The table gives calculated values for 10 crystals of space group Pmc2_1. It shows the lattice parameter b, lattice parameter c and mean nearest-neighbour distance. We used rVV10 in VASP for all of them.

| crystal | b (Å) | c (Å) | mean nearest-neighbour distance (Å) |
|---|---|---|---|
| SnPbSeS | 4.400 | 11.9250 | 2.7450 |
| GeSnSeS | 4.617 | 11.1835 | 2.6044 |
| GeSnSe2 | 4.574 | 11.5480 | 2.6683 |
| ZnSnSeS | 4.600 | 11.8975 | 2.4331 |
| Sn2SeS | 4.524 | 11.7121 | 2.7239 |
| Ge2SeS | 4.479 | 11.0275 | 2.5160 |
| GeSnTe2 | 4.752 | 12.2691 | 2.8754 |
| Sn2TeSe | 4.737 | 12.2086 | 2.8749 |
| Pb2TeSe | 4.554 | 12.9985 | 3.0907 |
| GeSnS2 | 4.436 | 11.1181 | 2.5265 |

Crystals with a larger lattice parameter c mostly have a larger mean nearest-neighbour distance as well. This is a trend, not a strict rule. Compare ZnSnSeS with GeSnSeS. The lattice parameter c is larger for ZnSnSeS (11.8975 Å) than for GeSnSeS (11.1835 Å). But the mean nearest-neighbour distance of ZnSnSeS (2.4331 Å) is smaller than that of GeSnSeS (2.6044 Å). We can follow one element down its group: GeSnS2 2.5265 Å, GeSnSe2 2.6683 Å, GeSnTe2 2.8754 Å. The mean nearest-neighbour distance grows from each crystal to the next. The mean nearest-neighbour distance is largest for Pb2TeSe, at 3.0907 Å. It is smallest for ZnSnSeS, at 2.4331 Å.